I calculated the density of states near the Fermi level and defect formation energy of 12 point defects in crystals that contain aluminium with PBE, using Quantum ESPRESSO 7.5, and put the results in the table below.

```
crystal,crystal structure,defect,DOS within 0.4 eV of the Fermi level (states/eV per atom),defect formation energy (eV)
V3Al,Pm-3n,"V vacancy, cell of 31 atoms",1.33,2.1
Sr5Al9,R-3m,"Al vacancy (11-fold site), cell of 27 atoms",0.48,1.1
Al2Si,CdI2 type,"Al-on-Si antisite, cell of 27 atoms",0.42,-0.1
Al2CoCu,P4/mmm,"Cu-on-Co antisite, cell of 32 atoms",0.40,0.8
Hf5Al2C3,R-3m,"Al vacancy, cell of 29 atoms",0.38,2.9
Al,hcp,"Al vacancy, −2.4% biaxial strain in the (0001) plane, cell of 35 atoms",0.38,0.4
Al2CoRh,P4/mmm,"Rh-on-Co antisite, cell of 32 atoms",0.35,-0.9
NbAlRu2,Heusler,"Ru-on-Al antisite, cell of 32 atoms",0.35,3.3
Al8CoCuRu2,P4/mmm,"N interstitial, cell of 25 atoms",0.34,-0.4
AlWCN,P3m1,"W vacancy, cell of 35 atoms",0.33,2.3
AlCu,R-3m,"Cu-on-Al antisite, cell of 32 atoms",0.33,0.3
AlCuPt2,P4/mmm,"Cu vacancy, cell of 31 atoms",0.27,1.2
```

I can't see any clear relation between the density of states near the Fermi level and the defect formation energy in this table. The Ru-on-Al antisite in NbAlRu2 has the highest defect formation energy in the table at 3.3 eV, and the Rh-on-Co antisite in Al2CoRh has the lowest defect formation energy at −0.9 eV. The mean defect formation energy is −0.2 eV among the 3 crystals that contain cobalt, against 1.5 eV among those that don't.

The defect energies are for neutral defects, with atoms exchanged with the pure elements.